# Table of density and mean nearest-neighbour distance for crystals that contain aluminium

Using VASP 6.6.1 and r2SCAN+rVV10, the density and mean nearest-neighbour distance were calculated for 11 crystals that contain aluminium, as listed in the table below.

```
crystal               density (g/cm³)  mean nearest-neighbour distance (Å)
AlOs2Mo (Heusler)              14.660                                 2.65
Al3As2P (I-4m2)                 3.305                                 2.41
AlGa2As2N (Imm2)                5.099                                 2.21
Al4Ga2Sb3N3 (P3m1)              5.162                                 2.21
Al2GaAs2N (P3m1)                4.349                                 2.20
Cr2AlC (P6_3/mmc)               5.478                                 2.12
ScAlN2 (P-4m2)                  3.361                                 1.97
AlGa2B3As3N3 (P-62m)            4.032                                 1.88
Al3B3P2N4 (P3m1)                3.031                                 1.73
Al2B4PN5 (Cm)                   2.687                                 1.56
AlB2N3 (Cmcm)                   2.684                                 1.50
```

In general, where the density is higher, the mean nearest-neighbour distance is larger too, with some exceptions. Cr2AlC does not fit this tendency. Its density is higher than that of Al3As2P (5.478 g/cm³ against 3.305 g/cm³), yet its mean nearest-neighbour distance is smaller (2.12 Å against 2.41 Å).